## Films with (110) faces: calculated band gap and ionisation energy

For 11 films with (110) faces I calculated the band gap and ionisation energy with rSCAN, using GPAW. The results are in the table. I used structures that had been relaxed beforehand with PBEsol.

```
crystal       crystal structure              film  band gap (eV)  ionisation energy (eV)
LiCl(110)             rock salt             9.0 Å            5.7                     7.0
LiH(110)              rock salt            12.6 Å            3.4                     4.5
Na2Te(110)         antifluorite            10.2 Å            2.6                     4.9
SiGe(110)           zinc blende   3.9 Å, H-capped            2.4                     5.2
GeS2(110)                 I-42d             9.8 Å            2.3                     7.0
AlP(110)            zinc blende             7.7 Å            1.7                     6.1
CdTe(110)           zinc blende            11.4 Å            1.7                     5.5
GaP(110)            zinc blende            11.6 Å            1.4                     5.7
ZnSnAs2(110)              I-42d             4.1 Å            1.1                     5.4
Ge(110)                 diamond  10.0 Å, H-capped            1.0                     4.6
GaCuSe2(110)              I-42d             5.9 Å            0.8                     5.6
```

In this table the band gap and the ionisation energy showed no clear relation.